We consider 6 point defects in crystals that contain rubidium. Their maximum atomic spin moment, maximum shift of a host atom and maximum gap near the Fermi level were calculated with the unnamed plane-wave code at the PBE level and are listed below.

| crystal | crystal structure | defect | max. spin moment of an atom (μB) | max. shift of a host atom (Å) | max. gap near the Fermi level (eV) |
|---|---|---|---|---|---|
| RbBe2BO3F2 | R32 | F vacancy, cell of 35 atoms | 0.05 | 0.082 | 4.55 |
| RbNaH2O2 | Pm | F interstitial, +1% biaxial strain in the (001) plane, cell of 37 atoms | 0.05 | 1.161 | 2.95 |
| Cs2Rb2BrCl3 | Pmm2 | Cs vacancy (site 2 of 2), +0.8% biaxial strain in the (100) plane, cell of 31 atoms | 0.12 | 0.443 | 4.60 |
| RbLuSO | R3m | Lu vacancy, cell of 27 atoms | 0.25 | 0.595 | 2.25 |
| CsRbNi2Cl6 | P-6m2 | Cl vacancy (site 1 of 2), cell of 29 atoms | 1.48 | 0.188 | 0.54 |
| Rb2MnS2 | Ibam | H interstitial, cell of 31 atoms | 4.07 | 0.454 | 0.86 |

A mean maximum atomic spin moment of 0.12 μB is found for the 3 crystals that contain oxygen, compared with 1.89 μB for the rest. In general, a larger maximum atomic spin moment goes together with a smaller maximum gap near the Fermi level. Compare the Cs vacancy in Cs2Rb2BrCl3 with the F interstitial in RbNaH2O2. The maximum atomic spin moment is larger for the Cs vacancy in Cs2Rb2BrCl3 (0.12 μB, against 0.05 μB), while the maximum gap near the Fermi level of the Cs vacancy in Cs2Rb2BrCl3 is larger (4.60 eV, against 2.95 eV).